### Table of minimum direct gaps for crystals that contain aluminium

We calculated the minimum direct gaps of 7 crystals that contain aluminium. The method was HSE06, and the program was VASP. Before these calculations, all structures had been relaxed with PBE. The calculations do not give the mean atomic mass. We obtain it from the formula.

```
crystal          mean atomic mass (u)  minimum direct gap (eV)
AlGaO3 (R3c)                       29                      5.5
GaAl3N4 (Pm)                       26                      4.7
MgAlGaO4 (R3m)                     26                      4.4
AlGaInP3 (Imm2)                    51                      2.2
AlCuSe2 (I-42d)                    62                      2.1
ScAlSb2 (P3m1)                     79                      2.0
AlGa2As3 (P3m1)                    65                      1.3
```

The minimum direct gap is largest for AlGaO3 (5.5 eV) and smallest for AlGa2As3 (1.3 eV). The mean atomic mass and the minimum direct gap tend to move in opposite ways. A higher mean atomic mass usually comes with a smaller minimum direct gap. MgAlGaO4 and AlGaO3 are a counterexample. With 29 u against 26 u, AlGaO3 has the higher mean atomic mass. But its minimum direct gap is larger: 5.5 eV, against 4.4 eV for MgAlGaO4.